# A table of crystals that contain silicon with their density, mean nearest-neighbour distance and band gap

Calculations with vdW-DF in SIESTA supply the density, mean nearest-neighbour distance and band gap of 10 crystals that contain silicon, and these values make up the table below. Unlike the other columns, the mean atomic mass is not calculated but obtained from the formula of each crystal.

```
crystal   structure  density (g/cm³)  mean nearest-neighbour distance (Å)  band gap (eV)  mean atomic mass (u)
Si2N2O       Cmc2_1              2.7                                 1.69          5.210                    20
SiC          P6_3mc              3.1                                 1.91          2.482                    20
SiC3           Imm2              3.1                                 1.65          1.103                    16
Rb2SiF6       Fm-3m              3.4                                 2.03          7.167                    35
Si3N4         Fd-3m              3.8                                 1.84          3.407                    20
SiGeSnO6         P1              3.9                                 1.75          2.462                    35
ZrSiO4     I4_1/amd              4.4                                 1.74          4.382                    31
ZrSiS        P4/nmm              4.7                                 2.66          0.000                    50
NbSi2          Cmcm              5.2                                 2.56          0.000                    50
CoSi          P2_13              6.4                                 2.35          0.000                    44
```

A general tendency may be observed here: the larger the band gap, the lower, as a rule, the density. Consider, as a counterexample, ZrSiO4 and SiC3. The band gap is 4.382 eV for ZrSiO4 and 1.103 eV for SiC3, whereas the density is 4.4 g/cm³ and 3.1 g/cm³, so the density of ZrSiO4 is higher despite its larger band gap.